**The density of states near the Fermi level and change in volume per atom of arsenic-doped crystals**

Calculations with r2SCAN+D3(BJ) in VASP supplied the density of states near the Fermi level and change in volume per atom of the 6 arsenic-doped crystals shown in the table.

| crystal | crystal structure | defect | DOS within 0.4 eV of the Fermi level (states/eV per atom) | change in volume (%) |
|---|---|---|---|---|
| ZrPtSe2S2 | P3m1 | As-doped, cell of 24 atoms | 0.177 | −2.466 |
| HfWTe2Se2 | P-6m2 | As-doped, cell of 24 atoms | 0.362 | −1.865 |
| ZrPt2Se6 | P-3m1 | As-doped, cell of 36 atoms | 0.184 | −1.077 |
| ZrHf3Te4Se4 | P3m1 | As-doped, cell of 36 atoms | 0.173 | −0.829 |
| TiMoSe2S2 | P3m1 | As-doped, cell of 24 atoms | 0.273 | −0.780 |
| NbSn2S6 | P-3m1 | As-doped, cell of 36 atoms | 0.207 | 0.278 |

The table shows no clear relation between the change in volume per atom and the density of states near the Fermi level.